The following table contains calculated density and formation energy for 12 crystals that contain bismuth. The calculations were done with PET-OMat-S in UPET. The mean atomic mass follows from the formula alone and is not a result of the calculations.

```
crystal,density (g/cm³),formation energy (eV/atom),mean atomic mass (u)
BiSb (R3m),8.00,0.02,165
In2Co3Cu3Bi2 (Pmm2),9.52,0.27,102
CsBiP2Se6 (P2_1),4.53,-0.42,88
Na6BiP (P-6m2),2.82,-0.33,47
TaNb3Bi2As2 (Pmm2),10.33,-0.05,128
Bi3Sb4I3 (C2/m),6.56,-0.01,149
NaGe2BiP4 (I-4),4.28,0.02,63
Ti4Al2BiSb (Pmmm),6.47,-0.18,72
Ag2Au3Bi (R32),14.10,0.02,169
Bi3Sb4Br3 (C2/m),6.38,-0.12,135
Ba2TaBiS6 (R-3),5.33,-1.24,86
GeBi2Te2Se2 (Imm2),6.60,-0.14,129
```

In this set, the density is highest for Ag2Au3Bi and lowest for Na6BiP. In general, the density is higher where the mean atomic mass is higher, though not in every case.

The tendency does not hold for Bi3Sb4I3 and In2Co3Cu3Bi2. The mean atomic mass of Bi3Sb4I3 is higher (149 u, against 102 u for In2Co3Cu3Bi2). Its density is lower (6.56 g/cm³, against 9.52 g/cm³). The lower density of Bi3Sb4I3 compared with In2Co3Cu3Bi2 comes from its volume per atom, 37.825 Å³ against 17.709 Å³. This outweighs the heavier atoms of Bi3Sb4I3. The comparison of BiSb with TaNb3Bi2As2 gives another exception. The mean atomic mass of BiSb, 165 u, is higher than the 128 u of TaNb3Bi2As2, whereas the density of BiSb, 8.00 g/cm³, is lower than the 10.33 g/cm³ of TaNb3Bi2As2. Although the atoms of BiSb are heavier on average, it is the less dense of the two because they take up more room: 34.310 Å³ per atom against 20.644 Å³ for TaNb3Bi2As2. I find a mean density of 3.88 g/cm³ for the 3 crystals that contain phosphorus, and 8.14 g/cm³ for the rest.